We compute the effective hole mass, effective electron mass and band gap of 6 crystals that contain oxygen with PBE, using CP2K 2026.2, and collect the results in the table. A relaxation with PBEsol precedes these calculations and fixes the structures.

| crystal | hole mass (mₑ) | electron mass (mₑ) | band gap (eV) |
|---|---|---|---|
| Li4YTaO6 (C2) | 1.8 | 0.853 | 4.094 |
| Si6GeSnO16 (Immm) | 1.4 | 0.380 | 3.465 |
| BaCaTi2O6 (Pm) | 1.2 | 0.678 | 2.131 |
| BaHfAl2O6 (P4/mmm) | 1.9 | 0.511 | 2.122 |
| HfTi2Pb3O9 (Cm) | 0.5 | 0.880 | 2.060 |
| Zr2HfSn3O9 (Cmmm) | 0.4 | 0.349 | 1.812 |

A larger band gap tends to go with a larger effective hole mass in this set. One exception involves Si6GeSnO16 and BaHfAl2O6. The band gap of Si6GeSnO16 is larger (3.465 eV against 2.122 eV), but its effective hole mass is smaller (1.4 mₑ against 1.9 mₑ). At 4.094 eV, the band gap of Li4YTaO6 exceeds that of every other crystal here, and at 1.812 eV, the band gap of Zr2HfSn3O9 falls below all the rest. Averaged over the 3 crystals that contain hafnium, the band gap comes to 1.998 eV, against 3.230 eV for the rest.

Band gaps calculated with PBE are usually smaller than measured ones.